We ran PBEsol calculations in VASP for 10 crystals that contain nickel and report their density and volume per atom in the following table.

| crystal | structure | density (g/cm³) | volume per atom (Å³) |
|---|---|---|---|
| Fe2NiPtB4 | Pm | 10.1 | 8.402 |
| ZnCo2Ni | P4/mmm | 9.1 | 10.978 |
| MnCo4Ni3 | P-4m2 | 9.1 | 10.605 |
| AlNiAg3 | Cm | 9.0 | 15.155 |
| Zn4Ni3Cu | I4/mmm | 8.9 | 11.705 |
| La11In9Ni4 | Cmmm | 7.5 | 25.949 |
| Ni2Pd2Si3Ge | Pm | 7.4 | 13.586 |
| NiRu2Mo2Si4 | P3m1 | 7.0 | 14.961 |
| Zr2HfTi3Al2Ni | Amm2 | 6.4 | 17.661 |
| Li3Mg2In2Ni | P-4m2 | 4.4 | 16.741 |

At the top of the range in volume per atom sits La11In9Ni4 with 25.949 Å³, and at the bottom Fe2NiPtB4 with 8.402 Å³. In most cases, the crystal with the larger volume per atom has the lower density. An example that does not fit is AlNiAg3, whose volume per atom (15.155 Å³) is larger than that of Ni2Pd2Si3Ge (13.586 Å³), although its density (9.0 g/cm³) is higher than that of Ni2Pd2Si3Ge (7.4 g/cm³). Density is the mean atomic mass divided by the volume per atom. For AlNiAg3 the volume per atom is larger than for Ni2Pd2Si3Ge, yet AlNiAg3 is denser, because its mean atomic mass of 82 u is above the 61 u of Ni2Pd2Si3Ge.